We calculated the elastic constant C11 and elastic constant C12 of 14 crystals that contain sulfur with SevenNet-l3i5, using SevenNet 0.13.0, and collected the results in the table below.

<table>
<tr><th>crystal</th><th>structure</th><th>C11 (GPa)</th><th>C12 (GPa)</th></tr>
<tr><td>La2ZrS2N2</td><td>P-6m2</td><td>174</td><td>108</td></tr>
<tr><td>Sc2GaInS6</td><td>P-3m1</td><td>86</td><td>91</td></tr>
<tr><td>ScTaS2</td><td>P-3m1</td><td>187</td><td>82</td></tr>
<tr><td>VAlSi2S2</td><td>P4mm</td><td>177</td><td>73</td></tr>
<tr><td>Y4As2S3</td><td>P-6m2</td><td>103</td><td>67</td></tr>
<tr><td>ScVSi2S2</td><td>P4mm</td><td>169</td><td>62</td></tr>
<tr><td>Al3GaS6</td><td>R-3</td><td>146</td><td>55</td></tr>
<tr><td>Mg2Cu2SeS3</td><td>P3m1</td><td>83</td><td>50</td></tr>
<tr><td>Ga3Te2S</td><td>P-3m1</td><td>67</td><td>41</td></tr>
<tr><td>Zn5TeS4</td><td>I-4m2</td><td>100</td><td>36</td></tr>
<tr><td>NaLiAl2S4</td><td>P3m1</td><td>66</td><td>34</td></tr>
<tr><td>Cd5Te2Se2S</td><td>R3m</td><td>60</td><td>31</td></tr>
<tr><td>Ge2TeS3</td><td>R-3m</td><td>62</td><td>27</td></tr>
<tr><td>Li2NbBiS6</td><td>R3</td><td>44</td><td>21</td></tr>
</table>

Across the table, the elastic constant C12 and the elastic constant C11 mostly increased together. The comparison of Sc2GaInS6 with ScVSi2S2 ran counter to this: an elastic constant C12 of 91 GPa against 62 GPa came with an elastic constant C11 of 86 GPa against 169 GPa, so the elastic constant C11 of Sc2GaInS6 was lower.

Among these crystals, the elastic constant C12 was highest for La2ZrS2N2, with 108 GPa, and lowest for Li2NbBiS6, with 21 GPa. The mean elastic constant C12 was 34 GPa among the 4 crystals that contain tellurium and 64 GPa among the others.